What follows are the calculated mean nearest-neighbour distance, minimum direct gap and ionisation energy of 17 films with (110) faces. The method was PBE, and the program was VASP 6.6.1.

```
crystal         crystal structure                     film  mean nearest-neighbour distance (Å)  minimum direct gap (eV)  ionisation energy (eV)
B3AsP2(110)                     –  10 Å, As at the surface                               1.9436                    1.682                     5.2
HfSnO4(110)                  C2/m                   11.3 Å                               2.0287                    2.383                     7.2
BAs(110)              zinc blende                   20.4 Å                               2.0688                    1.533                     5.1
Ba2CaMoO6(110)              Fm-3m                    9.0 Å                               2.1296                    1.940                     5.2
ZnBeSe2(110)                I-42d                    5.8 Å                               2.2452                    2.277                     6.0
NiPt3S4(110)                 Pmmm                   12.0 Å                               2.2469                    0.165                     5.4
AlP(110)              zinc blende                   17.5 Å                               2.3650                    1.574                     5.7
In3P2N(110)                     –   13 Å, N at the surface                               2.3804                    0.160                     4.8
Na2BrF(110)                P4/mmm                    5.6 Å                               2.4893                    4.687                     6.9
Sn2TeS3(110)                 Imm2                   10.9 Å                               2.6183                    0.247                     5.5
InAs(110)             zinc blende                    8.8 Å                               2.6591                    0.780                     4.9
Mg2Si(110)           antifluorite                   11.2 Å                               2.7182                    0.428                     4.0
PbS(110)                rock salt                    8.5 Å                               2.7553                    1.489                     4.7
Pb3SeS2(110)               I4/mmm                   12.2 Å                               2.8186                    1.150                     4.5
Na2Se(110)           antifluorite                   19.4 Å                               2.9263                    2.007                     4.6
PbTe(110)               rock salt                   18.6 Å                               3.1192                    0.877                     4.8
SnPbTe2(110)               P4/mmm                    9.7 Å                               3.1746                    0.346                     4.2
```

Crystals with a higher ionisation energy tend to have a smaller mean nearest-neighbour distance. Na2BrF(110) and BAs(110) go against this tendency. Na2BrF(110) has the higher ionisation energy, 6.9 eV against 5.1 eV. Yet its mean nearest-neighbour distance is larger, 2.4893 Å against 2.0688 Å. The mean nearest-neighbour distance spans a range from 1.9436 Å for B3AsP2(110) to 3.1746 Å for SnPbTe2(110).